Point defects in crystals that contain selenium: maximum shift of a host atom, maximum gap near the Fermi level and outward shift of the neighbours

The maximum shift of a host atom, maximum gap near the Fermi level and outward shift of the neighbours given here for 12 point defects in crystals that contain selenium are computed values. They come from PBE+D3(BJ) calculations carried out with GPAW.

| crystal | crystal structure | defect | max. shift of a host atom (Å) | max. gap near the Fermi level (eV) | mean outward shift of neighbours (Å) |
|---|---|---|---|---|---|
| ZrHfSe2S2 | P-3m1 | S-on-Se antisite, cell of 24 atoms | 0.023 | 0.210 | 0.0 |
| Mo2SeS3 | Pmn2_1 | S-on-Se antisite, cell of 24 atoms | 0.024 | 0.768 | 0.0 |
| WSeS | Cm | S-on-Se antisite (site 1 of 4), cell of 24 atoms | 0.024 | 0.852 | 0.0 |
| Ga6TeSe5 | Cm | Te-on-Se antisite (site 5 of 5), cell of 36 atoms | 0.081 | 0.680 | 0.1 |
| MoSeS | P3m1 | S vacancy (site 2 of 4), cell of 35 atoms | 0.086 | 0.230 | 0.0 |
| W2Mo2Se3S5 | Pm | S-on-Mo antisite (next to 5 S and 1 Se), cell of 24 atoms | 0.090 | 0.340 | 0.0 |
| SnSeS | P3m1 | S-on-Sn antisite, cell of 27 atoms | 0.162 | 0.897 | −0.1 |
| Ga3InSe2S2 | P3m1 | S vacancy (next to 3 In), cell of 31 atoms | 0.239 | 0.464 | −0.2 |
| Ga4Se3S | P3m1 | Se vacancy (site 2 of 3), −2.4% biaxial strain in the (0001) plane, cell of 31 atoms | 0.263 | 0.542 | −0.3 |
| Ga2SeS | P3m1 | S vacancy (site 4 of 4), cell of 47 atoms | 0.318 | 0.518 | −0.3 |
| Ga2TeSe | Cm | Te vacancy (site 1 of 3), cell of 35 atoms | 0.528 | 0.673 | −0.4 |
| GaSe | P-6m2 | Ga vacancy (site 1 of 2), cell of 31 atoms | 1.186 | 0.290 | −0.6 |

There is an inverse tendency between outward shift of the neighbours and maximum shift of a host atom. Crystals with a larger outward shift of the neighbours mostly show a smaller maximum shift of a host atom. An example against the trend is the Te-on-Se antisite in Ga6TeSe5. Its outward shift of the neighbours of 0.1 Å exceeds the 0.0 Å of the S-on-Se antisite in ZrHfSe2S2. Its maximum shift of a host atom of 0.081 Å is nonetheless larger than that of the S-on-Se antisite in ZrHfSe2S2, which is 0.023 Å. Of the crystals listed, 9 contain sulfur. These have a mean maximum shift of a host atom of 0.137 Å, compared with 0.598 Å for the remainder.